### Calculated density of states near the Fermi level and Fermi velocity for crystals of two elements

Below are density of states near the Fermi level and Fermi velocity of 9 crystals of two elements. They come from LDA+SOC calculations run in FLEUR. Structure relaxation was done separately, with PBEsol. No calculation was needed for the mean atomic mass. The formula gives it.

| crystal | structure | mean atomic mass (u) | DOS within 0.2 eV of the Fermi level (states/eV per atom) | mean Fermi velocity (×10⁵ m/s) |
|---|---|---|---|---|
| In2Au | antifluorite | 142 | 0.35 | 10.982 |
| NbN | rock salt | 53 | 0.44 | 8.896 |
| RhSn | NiAs type | 111 | 0.38 | 7.513 |
| HgSe | rock salt | 140 | 0.53 | 6.822 |
| HgS | rock salt | 116 | 0.48 | 5.897 |
| IrMo | Pmma | 144 | 0.69 | 5.405 |
| AuPd | R-3m | 152 | 0.65 | 5.003 |
| ZrN | NiAs type | 53 | 0.38 | 4.602 |
| HgO | I4/mmm | 108 | 0.37 | 3.188 |

The Fermi velocity and the density of states near the Fermi level show no clear relation in this table. In2Au has the highest Fermi velocity in the table, at 10.982 ×10⁵ m/s. HgO has the lowest, at 3.188 ×10⁵ m/s.